I ran PBEsol calculations in GPAW for 20 crystals that contain hydrogen. The table gives the resulting band gap and mean nearest-neighbour distance for each of them. Keep in mind that PBEsol usually gives band gaps that are smaller than measured.

| crystal | structure | band gap (eV) | mean nearest-neighbour distance (Å) |
|---|---|---|---|
| K6HS2Cl | C2 | 2.24 | 2.8380 |
| BaSrPb2HF7 | Amm2 | 3.13 | 2.4603 |
| YHSe | P-6m2 | 1.36 | 2.4292 |
| Ca4H7F | P-43m | 0.88 | 2.3271 |
| MgInHC | P4/mmm | 0.00 | 2.1957 |
| V2SnPbH2 | Pmm2 | 0.00 | 2.1796 |
| Ti2HC | R-3m | 0.00 | 2.1131 |
| Ca2CdH6 | I4/mmm | 0.00 | 2.0615 |
| NaLi3H4 | Pmmm | 3.13 | 2.0482 |
| ScZrH4 | R-3m | 0.00 | 2.0467 |
| ZrHfH4 | P4/mmm | 0.00 | 2.0368 |
| NaMnH3 | cubic perovskite | 0.22 | 1.9996 |
| CsRbMnH6 | F-43m | 2.36 | 1.9687 |
| Ca3ReH7 | P6_3/mmc | 1.33 | 1.9645 |
| MgH2 | Pa-3 | 2.46 | 1.9533 |
| MgZrH6 | R-3m | 0.00 | 1.9472 |
| AlHSe2 | Pnma | 2.04 | 1.9333 |
| ZrTiH2 | Pmmm | 0.00 | 1.9042 |
| TiCdH3F3 | Pmmm | 0.00 | 1.8441 |
| Cs4H4Se3SO16 | P1 | 3.81 | 1.6216 |

The largest mean nearest-neighbour distance in the table belongs to K6HS2Cl (2.8380 Å), the smallest to Cs4H4Se3SO16 (1.6216 Å). Among these crystals, knowing the mean nearest-neighbour distance tells me little about the band gap. The mean nearest-neighbour distance of MgZrH6 (1.9472 Å) is close to that of AlHSe2 (1.9333 Å). Their band gaps, 0.00 eV and 2.04 eV, differ clearly.